## Table of maximum atomic spin moment and gap between filled and empty levels: point defects in crystals that contain nitrogen

For 20 point defects in crystals that contain nitrogen, the table shows maximum atomic spin moment and gap between filled and empty levels. These are results of LAK calculations run in VASP. Geometries come from an earlier relaxation with PBEsol.

| crystal | crystal structure | defect | max. spin moment of an atom (μB) | gap between filled and empty levels (eV) |
|---|---|---|---|---|
| Hf3N4 | Fd-3m | Al-doped, cell of 28 atoms | 0.08 | 0.000 |
| Si2GeN4 | Cc | B-doped, cell of 28 atoms | 0.11 | 0.000 |
| Si3N4 | I-43d | N vacancy, cell of 27 atoms | 0.11 | 0.000 |
| Ge3N4 | I-43d | F interstitial, cell of 29 atoms | 0.11 | 0.000 |
| Mg2SiSnN4 | I-4 | In-doped, cell of 32 atoms | 0.14 | 0.000 |
| ScAl4InN6 | Cm | Pb-doped, cell of 36 atoms | 0.16 | 0.485 |
| GaN | wurtzite | Pb-doped, cell of 36 atoms | 0.18 | 0.000 |
| AlGaIn2N4 | I-4 | In vacancy (site 1 of 2), +1.5% biaxial strain in the (001) plane, cell of 31 atoms | 0.19 | 0.000 |
| AlGaInN3 | Imm2 | Cd-doped, cell of 30 atoms | 0.20 | 0.000 |
| Si2N2O | Cmc2_1 | Sb-doped, cell of 30 atoms | 0.23 | 1.348 |
| Ge2SiN4 | I-42d | N vacancy, cell of 27 atoms | 0.24 | 0.628 |
| Si5GeN8 | Pm | N vacancy (site 1 of 8), cell of 27 atoms | 0.24 | 0.798 |
| Y3ScAl4In4N12 | P3m1 | C-doped, cell of 24 atoms | 0.26 | 0.000 |
| Al3GaB2N6 | Cm | N vacancy (site 6 of 6), cell of 35 atoms | 0.29 | 0.217 |
| NaNO3 | R-3c | 25% Si | 0.30 | 0.000 |
| MgGeN2 | R3m | N interstitial, cell of 29 atoms | 0.32 | 0.583 |
| BaSi6N8 | Imm2 | 12.5% C | 0.37 | 1.220 |
| TiSiGe2N4O2 | P1 | 25% C | 0.39 | 1.699 |
| Si2GeSn3N8 | Pm | 6.25% C | 0.42 | 1.380 |
| AlGa2BN4 | Pm | B vacancy, cell of 31 atoms | 0.55 | 0.690 |

The B vacancy in AlGa2BN4 has the largest maximum atomic spin moment in the table, at 0.55 μB, and Al-doped Hf3N4 the smallest, at 0.08 μB. A larger maximum atomic spin moment tends to go with a larger gap between filled and empty levels, though not in every case. C-doped Y3ScAl4In4N12 goes against this. Its maximum atomic spin moment is larger than that of Pb-doped ScAl4InN6 (0.26 μB against 0.16 μB), yet its gap between filled and empty levels is smaller (0.000 eV against 0.485 eV).